# Films that contain aluminium: mean nearest-neighbour distance and surface energy

We run SevenNet-0 calculations in SevenNet on 8 films that contain aluminium and collect their mean nearest-neighbour distance and surface energy in the table below.

| crystal | crystal structure | film | mean nearest-neighbour distance (Å) | surface energy (J/m²) |
|---|---|---|---|---|
| GaAl3N4(11-20) | R-3m | 7.3 Å | 1.972 | 2.82 |
| YAl2Si2(11-20) | P-3m1 | 8.4 Å | 2.594 | 0.89 |
| AlCu3(100) | Pmmn | 4.2 Å | 2.564 | 1.20 |
| LiAlO2(001) | P4_12_12 | 7.8 Å | 1.770 | 1.56 |
| Al4GaP5(100) | I-4 | 13.1 Å | 2.352 | 1.33 |
| AlN(10-10) | wurtzite | 16.1 Å | 1.864 | 2.08 |
| Mg4AlSb(11-20) | R-3m | 9.4 Å | 2.845 | 0.47 |
| Al3Cu2(10-11) | R-3m | 7.3 Å | 2.500 | 0.98 |

GaAl3N4(11-20) has the highest surface energy in the table, 2.82 J/m², and Mg4AlSb(11-20) has the lowest, 0.47 J/m². The table shows a clear tendency. Crystals whose mean nearest-neighbour distance is larger mostly have a surface energy that is lower. Compare GaAl3N4(11-20) with LiAlO2(001). With 1.972 Å against 1.770 Å, GaAl3N4(11-20) has the larger mean nearest-neighbour distance, yet its surface energy of 2.82 J/m² comes out higher than the 1.56 J/m² we find for LiAlO2(001).